## Minimum direct gap, ionisation energy and electron affinity of films with (110) faces

For 8 films with (110) faces I ran r2SCAN calculations in VASP to get the minimum direct gap, ionisation energy and electron affinity. The values are in the table.

| crystal | crystal structure | film | minimum direct gap (eV) | ionisation energy (eV) | electron affinity (eV) |
|---|---|---|---|---|---|
| Cs2PtBr6(110) | Fm-3m | 3.8 Å | 2.120 | 6.52 | 4.429 |
| CdSe(110) | – | 9 Å, Se at the surface | 1.784 | 6.04 | 4.257 |
| AlP(110) | zinc blende | 15.5 Å | 1.969 | 5.96 | 4.378 |
| KCl(110) | CsCl type | 13.2 Å | 5.110 | 5.84 | 0.734 |
| Si3Ge(110) | Pmma | 6.9 Å, H-capped | 2.166 | 5.58 | 3.482 |
| InN(110) | zinc blende | 5.3 Å | 0.884 | 5.27 | 4.519 |
| InCuSe2(110) | I-42d | 8.1 Å | 0.901 | 5.16 | 4.259 |
| C(110) | diamond | 18.9 Å, H-capped | 2.377 | 2.96 | 0.580 |

The minimum direct gap of KCl(110), 5.110 eV, is the largest minimum direct gap here, while that of InN(110), 0.884 eV, is the smallest minimum direct gap. On the whole the electron affinity falls as the minimum direct gap rises, with some exceptions. One exception is Cs2PtBr6(110): its minimum direct gap is larger than that of CdSe(110) (2.120 eV against 1.784 eV), yet its electron affinity is larger (4.429 eV against 4.257 eV).